### Calculated volume per atom and band gap, crystals that contain lithium

Below are 9 crystals that contain lithium with their volume per atom and band gap. All values are calculated: LDA, run in the unnamed code.

| crystal | volume per atom (Å³) | band gap (eV) |
|---|---|---|
| LiAuSb (P4_2/mmc) | 21.00 | 0.00 |
| Li2BiAsO6 (P4/m) | 10.69 | 0.00 |
| LiAg (P4/mmm) | 14.17 | 0.00 |
| LiAuSb (P4/nmm) | 21.04 | 0.00 |
| Li2BiSbO6 (P4/m) | 11.68 | 0.25 |
| Li2TaVO6 (C2/m) | 10.61 | 1.67 |
| Li8SnO6 (P6_3cm) | 9.35 | 2.52 |
| LiTiPO5 (Pnma) | 10.27 | 3.31 |
| NaLiTa2O6 (R3) | 10.92 | 3.46 |

Where the volume per atom is larger, the band gap is mostly smaller. Li2BiSbO6 and Li2BiAsO6 go against this. Li2BiSbO6 has the larger volume per atom (11.68 Å³ against 10.69 Å³), yet its band gap is larger: 0.25 eV against 0.00 eV. NaLiTa2O6 and Li2TaVO6 break the tendency too. NaLiTa2O6 has the larger volume per atom (10.92 Å³ against 10.61 Å³), yet its band gap is larger (3.46 eV against 1.67 eV). I split the table: 6 crystals contain oxygen, with a mean volume per atom of 10.59 Å³. The rest have a mean of 18.74 Å³. The volume per atom is largest for LiAuSb (P4/nmm), with 21.04 Å³, and smallest for Li8SnO6, with 9.35 Å³. For Li2BiAsO6 and Li2TaVO6 the volume per atom is almost equal (10.69 Å³, 10.61 Å³). Their band gaps differ clearly, 0.00 eV and 1.67 eV.

Volumes from LDA tend to be a little too small. The densities are therefore slightly too high.